# Calculated band gap, volume per atom and net spin moment per atom of crystals of three elements

Here we turn to 14 crystals of three elements, whose band gap, volume per atom and net spin moment per atom were calculated with r2SCAN+D3(BJ). All calculations were made in VASP, and the table below sets out the results.

```
crystal                     band gap (eV)  volume per atom (Å³)  net moment per atom (μB)
VSnSe4 (P2/m)                        0.00                23.304                      0.18
V3SnSe8 (P-3m1)                      0.00                21.867                      0.27
CrSiTe3 (R-3)                        0.61                27.688                      0.60
ErAuSn (half-Heusler)                0.00                24.406                      0.97
VP2S6 (R3)                           0.00                20.846                      0.11
CrGeTe3 (R-3)                        0.54                28.111                      0.60
CuAs2O4 (P4_2/mbc)                   1.56                14.425                      0.14
CuGeO3 (Pmma)                        0.94                11.675                      0.20
RbEuCl3 (cubic perovskite)           0.51                34.381                      1.40
Ga2NiS4 (P-3m1)                      1.08                19.307                      0.29
TiReS4 (P-3m1)                       0.00                18.517                      0.08
HfVSe4 (P-3m1)                       0.00                22.663                      0.18
MnBi2Te4 (R-3m)                      0.84                31.842                      0.71
MnC2O6 (P2_1/c)                      2.10                13.334                      0.33
```

Of all the crystals in the table, RbEuCl3 has the largest net spin moment per atom, 1.40 μB, and TiReS4 the smallest, 0.08 μB. As a broad tendency, the crystals with the larger volume per atom are also those with the larger net spin moment per atom, but the tendency admits exceptions. Compare VSnSe4 with MnC2O6. The volume per atom is 23.304 Å³ for VSnSe4 and 13.334 Å³ for MnC2O6, so that of VSnSe4 is larger. Even so, the net spin moment per atom of VSnSe4, 0.18 μB, is smaller than that of MnC2O6, 0.33 μB. If we separate the 3 crystals that contain sulfur from the rest, the mean net spin moment per atom is 0.16 μB in the first group and 0.51 μB in the second.